Calculations with the unnamed code with VASP 6.6.1 at the AFQMC level supply the cohesive energies of the 12 crystals that contain aluminium assembled in the table. All crystals were first relaxed at the r2SCAN level, and these structures were then used throughout. The mean atomic mass requires no calculation, since it is fixed by the formula of each crystal.

```
crystal,structure,mean atomic mass (u),cohesive energy (eV/atom)
AlN,NiAs type,20,5.5
AlAgO2,R-3m,42,5.2
AlInBAs3,Cm,63,3.7
Al3InP4,Amm2,40,4.1
Al2O3,Cmc2_1,20,6.3
AlN,rock salt,20,5.7
BeAl2SiAs4,I-42m,49,3.8
Al3InAs4,Pmm2,62,3.7
AlAgSe2,P-4m2,73,3.6
Al3InAs4,Amm2,62,3.7
AlInBP3,Cm,41,4.1
AlBiO3,R3c,57,5.2
```

Of the crystals in the table, Al2O3 has the highest cohesive energy, at 6.3 eV/atom, while AlAgSe2 has the lowest, at 3.6 eV/atom. On the whole, the mean atomic mass and the cohesive energy move in opposite directions: where the mean atomic mass is higher, the cohesive energy is usually lower. One pair that goes against it is AlAgO2 and Al3InP4. Although AlAgO2 has the higher mean atomic mass, 42 u compared with 40 u, its cohesive energy of 5.2 eV/atom is higher than the 4.1 eV/atom of Al3InP4. For the 3 crystals that contain oxygen, the mean cohesive energy comes to 5.6 eV/atom, and for the remaining crystals to 4.2 eV/atom.